Effective electron masses of selected crystals that contain oxygen

For 8 crystals that contain oxygen I calculated effective electron masses with PBE. The runs were done in CP2K, and the results are in the table. Structures were not relaxed at this level but taken from a PBEsol relaxation. The average atomic mass column is taken from the chemical formula, not computed.

| crystal | structure | mean atomic mass (u) | electron mass (mₑ) |
|---|---|---|---|
| BaSrHf2O6 | P4/mmm | 67.79 | 0.46 |
| AlFeBi2O6 | R3 | 59.68 | 3.76 |
| Y2ReO5 | P4/n | 55.50 | 0.89 |
| K3TaNb2O9 | Cm | 41.87 | 0.50 |
| MgZn2CdO4 | Pm | 41.43 | 0.16 |
| Sr2ZrTiO6 | P4/mmm | 41.03 | 0.58 |
| YNbO4 | P-1 | 40.97 | 1.65 |
| NaLiTaNbO6 | R3 | 39.98 | 1.11 |

In this set, mean atomic mass does not follow effective electron mass in any clear way. Effective electron mass ranges from 0.16 mₑ for MgZn2CdO4 to 3.76 mₑ for AlFeBi2O6.